Calculated values of Young's modulus and minimum direct gap are reported here for 8 crystals that contain scandium. They were obtained with Quantum ESPRESSO at the PBEsol level.

| crystal | Young's modulus (GPa) | minimum direct gap (eV) |
|---|---|---|
| ScPO4 (I4_1/amd) | 216 | 5.0 |
| Y3Sc2InN6 (P-3m1) | 290 | 1.0 |
| ScInN2 (P4/nmm) | 304 | 0.5 |
| ScAl5N6 (P-4m2) | 221 | 2.7 |
| Sc2AlN3 (I4/mmm) | 399 | 0.3 |
| ScPO4 (Cmmm) | 321 | 1.2 |
| YSc2InN4 (C2/m) | 299 | 1.2 |
| Sc2AlN3 (P3m1) | 141 | 2.8 |

ScPO4 (I4_1/amd) shows the largest minimum direct gap of all entries, 5.0 eV. At the other end of the range lies Sc2AlN3 (I4/mmm), with 0.3 eV. Crystals with a higher Young's modulus generally have a smaller minimum direct gap, although the trend is not without exceptions. ScPO4 (Cmmm) and Y3Sc2InN6 depart from this trend: ScPO4 (Cmmm) has the higher Young's modulus (321 GPa against 290 GPa), yet its minimum direct gap is larger (1.2 eV against 1.0 eV). Of the crystals listed, 3 contain indium. Their minimum direct gap averages 0.9 eV, whereas the remaining crystals average 2.4 eV.